The table below lists the distance to the site's neighbours and change in volume per atom of 18 point defects in crystals that contain aluminium, calculated with PBE in VASP.

```
crystal      crystal structure                      defect  mean distance to neighbours (Å)  change in volume (%)
AlGa5P3N3                 P3m1   O-doped, cell of 36 atoms                           2.2214                  2.36
GaAlN2                    R-3m                       25% C                           2.1658                  3.19
AlGa5Sb6                    Cm  In-doped, cell of 24 atoms                           2.8187                  1.68
Al3P2N                    P3m1  Ge-doped, cell of 24 atoms                           2.5088                  8.54
AlTlAsP                   Pmm2   S-doped, cell of 32 atoms                           2.6357                  1.02
Al3InO6                     R3                     4.17% N                           2.0262                  0.59
TaNbAl6                 P4/mmm                    8.33% Zn                           2.8214                  0.02
AlGa2In3N6                  Cm   C-doped, cell of 36 atoms                           2.0524                  0.63
GaAlSb2                   P3m1                      25% Zn                           2.6459                 -0.84
AlGaPN                      Pm                     16.7% C                           2.0186                 -0.18
ZrAl3                   I4/mmm                    12.5% Ta                           2.8792                 -1.20
AlGa2As2N                 Imm2  Bi-doped, cell of 30 atoms                           2.6361                  2.42
Ga3AlN4                   Cmmm                     6.25% C                           2.1170                  0.86
AlIn5Sb4As2               P3m1  Si-doped, cell of 48 atoms                           2.6078                 -1.18
AlGa5N6                     R3  Ge-doped, cell of 24 atoms                           1.9375                  1.70
AlSb               zinc blende                      25% Te                           2.7812                  2.41
AlNiCu                    P3m1                    11.1% Cd                           2.7297                  2.82
Al5Cu3                    Pmm2                      20% Ga                           2.7520                  0.63
```

Knowing the distance to the site's neighbours of a crystal in this set tells us little about its change in volume per atom. At the two ends of the change in volume per atom range stand Ge-doped Al3P2N, at the top with 8.54 %, and ZrAl3 with 12.5% Ta, at the bottom with -1.20 %. Mean change in volume per atom: 2.93 % for the 4 crystals that contain phosphorus, 0.98 % for all others.